We calculated the band gap, ionisation energy and electron affinity of 8 films that contain tellurium with r2SCAN+rVV10. The calculations were run in VASP. The results are in the table. The structures used here come from an earlier relaxation with r2SCAN.

| crystal | crystal structure | film | band gap (eV) | ionisation energy (eV) | electron affinity (eV) |
|---|---|---|---|---|---|
| Cd2TeSe(100) | Pmn2_1 | 6.7 Å | 1.8 | 5.70 | 3.860 |
| Cd5TeSe2S2(100) | I-4m2 | 8.6 Å | 1.5 | 5.66 | 4.168 |
| CdTe(10-10) | wurtzite | 15.8 Å | 1.5 | 5.55 | 4.033 |
| ZnHg2Te3(010) | Imm2 | 13.8 Å | 0.9 | 5.18 | 4.295 |
| PbTe(110) | rock salt | 9.1 Å | 1.2 | 4.95 | 3.778 |
| PdTeSe(11-20) | P3m1 | 3.9 Å | 0.7 | 4.81 | 4.124 |
| Ge2Sb2Te5(010) | Cm | 12.0 Å | 0.6 | 4.66 | 4.052 |
| GeSb2Te2Se2(10-11) | R-3m | 10.6 Å | 0.2 | 4.63 | 4.425 |

The ionisation energy and the band gap tend to rise together. A crystal with a higher ionisation energy usually has a larger band gap too. Compare ZnHg2Te3(010) with PbTe(110). The ionisation energy is higher for ZnHg2Te3(010) (5.18 eV) than for PbTe(110) (4.95 eV). But the band gap of ZnHg2Te3(010) (0.9 eV) is smaller than that of PbTe(110) (1.2 eV).

Of all the crystals, Cd2TeSe(100) has the highest ionisation energy (5.70 eV). GeSb2Te2Se2(10-11) has the lowest ionisation energy (4.63 eV). The mean ionisation energy is 5.64 eV for the 3 crystals that contain cadmium. It is 4.85 eV for the other crystals.